Crystals of space group P2/c: band gap and volume per atom

For each of 10 crystals of space group P2/c, the band gap and volume per atom were calculated with r2SCAN in the unnamed code and entered in the table below.

```
crystal    band gap (eV)  volume per atom (Å³)
NiWSe4              0.00                  19.2
Mg2ZnSi2            0.00                  19.0
NbMoAs4             0.00                  17.6
NiWS4               0.00                  16.6
Ta2Pd5Ir5           0.00                  14.9
TaBiO4              3.13                  13.3
NbInO4              3.77                  12.1
LuNbO4              3.84                  11.8
NbFeO4              1.39                  10.9
NiWO4               1.71                  10.6
```

- Sorting the table by volume per atom shows the band gap decreasing for the most part.
- The tendency fails for TaBiO4 relative to NbFeO4: the volume per atom is larger for TaBiO4 (13.3 Å³, as against 10.9 Å³), whereas the band gap is larger (3.13 eV, as against 1.39 eV).
- For the 5 crystals that contain oxygen, the mean band gap comes to 2.77 eV. The remaining crystals average 0.00 eV.